The following entries cover 6 crystals that contain bismuth. Their maximum zone-centre phonon frequency without LO shift, Debye temperature and density are calculated values, obtained with MACE-MPA-0 in MACE.

```json
[
  {"crystal": "Lu2BiSb", "structure": "R-3m", "max. phonon at Γ, no LO shift (cm⁻¹)": 134.7, "elastic Debye temperature (K)": 197.35, "density (g/cm³)": 9.742},
  {"crystal": "AuPtSn6Bi2", "structure": "C2", "max. phonon at Γ, no LO shift (cm⁻¹)": 123.4, "elastic Debye temperature (K)": 124.83, "density (g/cm³)": 9.511},
  {"crystal": "NaHf2BiO6", "structure": "R3", "max. phonon at Γ, no LO shift (cm⁻¹)": 756.3, "elastic Debye temperature (K)": 397.88, "density (g/cm³)": 8.270},
  {"crystal": "ScAlBi2O6", "structure": "R-3", "max. phonon at Γ, no LO shift (cm⁻¹)": 641.8, "elastic Debye temperature (K)": 412.79, "density (g/cm³)": 7.624},
  {"crystal": "LaSc2BiO6", "structure": "P-3m1", "max. phonon at Γ, no LO shift (cm⁻¹)": 619.9, "elastic Debye temperature (K)": 406.90, "density (g/cm³)": 5.885},
  {"crystal": "CaBiAsO6", "structure": "P312", "max. phonon at Γ, no LO shift (cm⁻¹)": 610.7, "elastic Debye temperature (K)": 402.06, "density (g/cm³)": 5.690}
]
```

- On the whole, the maximum zone-centre phonon frequency without LO shift is higher where the Debye temperature is higher.
- Compared with NaHf2BiO6, LaSc2BiO6 has the higher Debye temperature (406.90 K against 397.88 K) and yet the lower maximum zone-centre phonon frequency without LO shift (619.9 cm⁻¹ against 756.3 cm⁻¹).
- In this table the highest maximum zone-centre phonon frequency without LO shift belongs to NaHf2BiO6 (756.3 cm⁻¹) and the lowest to AuPtSn6Bi2 (123.4 cm⁻¹).